For 10 carbon vacancies in crystals that contain carbon, the table gives the maximum gap near the Fermi level, defect formation energy and outward shift of the neighbours, as calculated with PBEsol in GPAW 26.7.0.

| crystal | crystal structure | defect | max. gap near the Fermi level (eV) | defect formation energy (eV) | mean outward shift of neighbours (Å) |
|---|---|---|---|---|---|
| GeSnC2 | – | C vacancy (next to 2 Ge and 1 Sn), sheet, cell of 31 atoms | 0.539 | 0.3 | -0.10 |
| B4C | R-3m | C vacancy (2-fold site), cell of 29 atoms | 1.114 | 0.5 | 0.25 |
| SiC5 | P3m1 | C vacancy (site 2 of 5), +0.75% biaxial strain in the (0001) plane, cell of 53 atoms | 0.331 | 0.6 | -0.40 |
| TiSiC2 | R3m | C vacancy (next to 1 Si and 3 Ti), cell of 27 atoms | 0.469 | 1.2 | -0.03 |
| Si5SnC6 | Pm | C vacancy (site 5 of 6), cell of 23 atoms | 0.838 | 1.3 | -0.04 |
| Mg3TeC | Pm-3m | C vacancy, cell of 39 atoms | 0.825 | 1.3 | 0.06 |
| SiSnC2 | P3m1 | C vacancy (next to 3 Si and 1 Sn), cell of 35 atoms | 0.529 | 2.7 | 0.00 |
| TiSi4C5 | R3m | C vacancy (site 5 of 5), cell of 39 atoms | 0.690 | 3.3 | 0.05 |
| SiC | R3m | C vacancy (site 3 of 5), cell of 39 atoms | 0.836 | 3.5 | 0.03 |
| C | C2/m | C vacancy (site 4 of 4), cell of 31 atoms | 1.356 | 6.6 | 0.10 |

Crystals with a larger outward shift of the neighbours mostly have a larger maximum gap near the Fermi level as well. The C vacancy in TiSi4C5 and the C vacancy in Si5SnC6 go against this. The C vacancy in TiSi4C5 has the larger outward shift of the neighbours (0.05 Å against -0.04 Å), yet its maximum gap near the Fermi level is smaller: 0.690 eV against 0.838 eV. Of all entries, the C vacancy in B4C has the largest outward shift of the neighbours and the C vacancy in SiC5 the smallest: 0.25 Å and -0.40 Å. Defect energies are given for neutral defects, with atoms exchanged with the pure elements.